Entropy at 298 K, longitudinal speed of sound and linear thermal expansion coefficient at 300 K for a set of crystals that contain ruthenium

This table holds the entropy at 298 K, longitudinal speed of sound and linear thermal expansion coefficient at 300 K that I calculated for 9 crystals that contain ruthenium. The calculations were done with PBEsol in VASP 6.6.1.

```
crystal,entropy at 298 K (J/(K·mol of atoms)),longitudinal speed of sound (km/s),linear thermal expansion at 300 K (×10⁻⁶/K)
NbRuSb (half-Heusler),30.41,5.543,5.9
IrRu (WC type),31.26,5.873,5.9
Al2Ru (I4/mmm),22.17,7.494,8.4
Ti2BeRu (P4/mmm),23.42,6.827,7.6
Ta3NbRu4Sb4 (P-43m),31.70,5.144,5.7
VRuN (P4/nmm),21.50,7.959,7.2
RuS2 (Pa-3),18.59,7.693,5.9
RuOsSi2 (P4/mmm),24.58,6.378,7.4
AlRu2Mo (Heusler),29.55,6.370,7.9
```

As a rule, the entropy at 298 K is lower where the longitudinal speed of sound is higher, though not in every case. This does not hold for IrRu and NbRuSb. Although IrRu has the higher longitudinal speed of sound (5.873 km/s against 5.543 km/s), its entropy at 298 K of 31.26 J/(K·mol of atoms) is higher than that of NbRuSb, 30.41 J/(K·mol of atoms). I find the highest longitudinal speed of sound for VRuN (7.959 km/s) and the lowest for Ta3NbRu4Sb4 (5.144 km/s).